**Computed values for point defects in crystals that contain germanium: change in volume per atom and density of states near the Fermi level**

This table covers 9 point defects in crystals that contain germanium. For each, the change in volume per atom and density of states near the Fermi level were computed with r2SCAN. The unnamed code was used.

| crystal | crystal structure | defect | change in volume (%) | DOS within 0.4 eV of the Fermi level (states/eV per atom) |
|---|---|---|---|---|
| Si3Ge3SnC | Pmm2 | B-doped, cell of 32 atoms | 0.756 | 0.09 |
| Si4Ge5Sn | R3m | Ga-doped, cell of 40 atoms | 0.112 | 0.08 |
| Si2Ge3C | P3m1 | Ga-doped, cell of 54 atoms | 0.036 | 0.07 |
| CoPtSiGe | Pmc2_1 | Fe-doped, cell of 32 atoms | -0.005 | 0.26 |
| Fe3Ge | Cu3Au type | Mn-doped, cell of 32 atoms | -0.077 | 0.48 |
| Si5Ge6Pb | P3m1 | P-doped, cell of 36 atoms | -0.274 | 0.18 |
| NiPdGe2 | P2_1/m | 12.5% Ga | -0.395 | 0.30 |
| WMoSi2Ge2 | Amm2 | Mn-doped, cell of 36 atoms | -0.606 | 0.20 |
| Ge2Sn3 | Cm | 25% Si | -1.140 | 0.41 |

The change in volume per atom ranges from -1.140 % for Ge2Sn3 with 25% Si to 0.756 % for B-doped Si3Ge3SnC. When the crystals are compared, a higher density of states near the Fermi level is usually matched by a smaller change in volume per atom. Mn-doped Fe3Ge is an exception. Its density of states near the Fermi level is higher than that of Mn-doped WMoSi2Ge2 (0.48 states/eV per atom against 0.20 states/eV per atom). Yet its change in volume per atom, -0.077 %, is larger than that of Mn-doped WMoSi2Ge2, -0.606 %. Of these crystals, 6 contain silicon. Their mean change in volume per atom is 0.003 %. For the others, it is -0.537 %.